## The density of states near the Fermi level and defect formation energy of point defects in crystals that contain copper from calculation

For each of 9 point defects in crystals that contain copper, the table gives the density of states near the Fermi level and defect formation energy as calculated with PBE in the unnamed code.

\begin{tabular}{lrrrr}
\hline
crystal & crystal structure & defect & DOS within 0.4 eV of the Fermi level (states/eV per atom) & defect formation energy (eV) \\
\hline
SrCu4As2 & R-3m & Cu vacancy (next to 4 As and 6 Cu), cell of 27 atoms & 0.24 & 0.01 \\
LaCu2Ge2 & I4/mmm & H interstitial, cell of 26 atoms & 0.26 & 0.50 \\
AlCu & C2/m & Al-on-Cu antisite (site 1 of 3), cell of 30 atoms & 0.23 & 0.52 \\
Cu3AgPt & R3m & Ag-on-Pt antisite, cell of 35 atoms & 0.35 & 0.63 \\
Cu3AuSn4 & P2/m & Sn-on-Cu antisite (site 1 of 3), cell of 32 atoms & 0.37 & 0.80 \\
CaLaCu4Ge4 & C2/m & La interstitial, cell of 31 atoms & 0.29 & 1.71 \\
FeCu2GeS4 & I-42m & Ge vacancy, cell of 31 atoms & 0.48 & 1.74 \\
Y3ScCu4 & Im-3m & Sc vacancy, cell of 31 atoms & 0.77 & 1.78 \\
Ti3Ta3Cu2Ru4 & P-3m1 & Ti vacancy (8-fold site), cell of 35 atoms & 0.57 & 2.38 \\
\hline
\end{tabular}

- In this set, the Ti vacancy in Ti3Ta3Cu2Ru4 has the highest defect formation energy and the Cu vacancy in SrCu4As2 the lowest defect formation energy, with values of 2.38 eV and 0.01 eV.
- Where the defect formation energy is higher, the density of states near the Fermi level is mostly higher too.
- Against this trend, the Al-on-Cu antisite in AlCu has a density of states near the Fermi level of 0.23 states/eV per atom, which is lower than the 0.24 states/eV per atom of the Cu vacancy in SrCu4As2, although its defect formation energy of 0.52 eV is higher than the 0.01 eV of the Cu vacancy in SrCu4As2.

The defects are neutral, and their energies are for atoms exchanged with the pure elements.